Table of point defects in crystals that contain oxygen with maximum atomic spin moment and maximum gap near the Fermi level

What follows is a table of 7 point defects in crystals that contain oxygen. The maximum atomic spin moment and maximum gap near the Fermi level in it were calculated at the RPBE level with SIESTA. Before these calculations, the structures had been relaxed with a different method, PBE.

\begin{tabular}{lrrrr}
\hline
crystal & crystal structure & defect & max. spin moment of an atom (μB) & max. gap near the Fermi level (eV) \\
\hline
AlInO3 & R3m & In interstitial, cell of 36 atoms & 0.19 & 1.4 \\
YTaO4 & P2\_1 & Y interstitial, cell of 25 atoms & 0.36 & 2.0 \\
BiFeO3 & R3c & Bi vacancy, cell of 29 atoms & 3.73 & 0.2 \\
LiBiO3 & R-3c & 8.33\% N & 1.01 & 0.3 \\
LaFe2BiO6 & R3 & Cd-doped, cell of 30 atoms & 3.77 & 0.3 \\
LaYAl2O6 & R32 & La vacancy, cell of 39 atoms & 0.36 & 4.6 \\
ScTa2AlO8 & Imm2 & P-doped, cell of 36 atoms & 0.55 & 0.7 \\
\hline
\end{tabular}

There is a general tendency for the maximum atomic spin moment to be smaller when the maximum gap near the Fermi level is larger, but it is a tendency, not a strict rule. For the La vacancy in LaYAl2O6 and the In interstitial in AlInO3, the maximum gap near the Fermi level is 4.6 eV and 1.4 eV, and the maximum atomic spin moment is 0.36 μB and 0.19 μB. Here the crystal with the larger maximum gap near the Fermi level has the larger maximum atomic spin moment, against the tendency. If you sort by maximum atomic spin moment, Cd-doped LaFe2BiO6 comes out on top with 3.77 μB and the In interstitial in AlInO3 at the bottom with 0.19 μB.